Crystals of space group P-43m: shear modulus, elastic constant C44 and transverse speed of sound

We calculated the shear modulus, elastic constant C44 and transverse speed of sound of 16 crystals of space group P-43m with PET-MAD-S 1.6, using UPET, and collected the results in the table. The formula alone determines the mean atomic mass, so that column is not a result of the calculations.

| crystal | shear modulus (GPa) | C44 (GPa) | transverse speed of sound (km/s) | mean atomic mass (u) |
|---|---|---|---|---|
| B4SbAs3 | 108 | 130.19 | 4.448 | 48.7 |
| InB3N4 | 131 | 129.46 | 5.002 | 25.4 |
| InB3P4 | 76 | 90.63 | 4.494 | 33.9 |
| Ti4PdPt3Si4 | 72 | 88.24 | 2.951 | 83.0 |
| YGa3N4 | 65 | 87.13 | 3.377 | 44.3 |
| InB3As4 | 65 | 77.62 | 3.470 | 55.9 |
| Zr4PdPt3Ge4 | 50 | 63.85 | 2.295 | 112.3 |
| Si7Sn | 47 | 57.63 | 3.954 | 39.4 |
| InB3Sb4 | 45 | 52.80 | 2.731 | 79.3 |
| GaAl3As4 | 40 | 51.98 | 3.126 | 56.3 |
| Sn5C3 | 41 | 51.08 | 2.506 | 78.7 |
| Ga4SbAs3 | 38 | 48.67 | 2.672 | 78.2 |
| SiGe7 | 40 | 48.64 | 2.829 | 67.1 |
| Al4SbAs3 | 37 | 47.77 | 3.089 | 56.8 |
| In4SbAs3 | 23 | 30.68 | 2.011 | 100.7 |
| Y4P2Se3 | 6 | 1.27 | 1.258 | 72.7 |

Crystals with a higher shear modulus mostly have a higher elastic constant C44 as well. An exception is InB3N4: its shear modulus is higher than that of B4SbAs3 (131 GPa against 108 GPa), yet its elastic constant C44 is lower (129.46 GPa against 130.19 GPa). Averaged over the 5 crystals that contain boron, the shear modulus is 85 GPa. The remaining crystals average 42 GPa. Compare B4SbAs3 108 GPa, Al4SbAs3 37 GPa, Ga4SbAs3 38 GPa, In4SbAs3 23 GPa: one element moves down its group, yet the shear modulus changes direction along the way. The shear modulus ranges from 6 GPa for Y4P2Se3 up to 131 GPa for InB3N4.